Calculations with PET-MAD-S 1.6 in UPET were carried out for 11 crystals that contain molybdenum, and the resulting Young's modulus and Debye temperature are tabulated below.

| crystal | Young's modulus (GPa) | elastic Debye temperature (K) |
|---|---|---|
| TaNbMo2 (P2/m) | 170 | 308.2 |
| TaMo3 (Fm-3m) | 227 | 355.6 |
| Ta3Mo (Fm-3m) | 149 | 245.9 |
| Ta2WMoCN (Pm) | 252 | 365.0 |
| AlAgMo2O8 (P2/c) | 105 | 395.9 |
| Nb4WMo3 (I4/mmm) | 157 | 311.4 |
| AlMo6Ge (Pm-3) | 307 | 489.3 |
| MoSiGe (Fdd2) | 304 | 550.9 |
| AlPtMo6 (Pm-3) | 329 | 464.3 |
| Hf3MoC4 (R-3m) | 413 | 544.4 |
| HfW2MoSi5 (Cm) | 240 | 416.4 |

The highest Young's modulus in the table is found for Hf3MoC4 (413 GPa), the lowest for AlAgMo2O8 (105 GPa). Where the Young's modulus is higher, the Debye temperature is usually higher too. This does not hold for TaNbMo2 and AlAgMo2O8. The Young's modulus of TaNbMo2 is higher, 170 GPa against 105 GPa, while its Debye temperature is lower, 308.2 K against 395.9 K. In addition, AlPtMo6 deviates from the tendency when compared with MoSiGe. Its Young's modulus is higher (329 GPa compared with 304 GPa), whereas its Debye temperature is lower than that of MoSiGe (464.3 K compared with 550.9 K).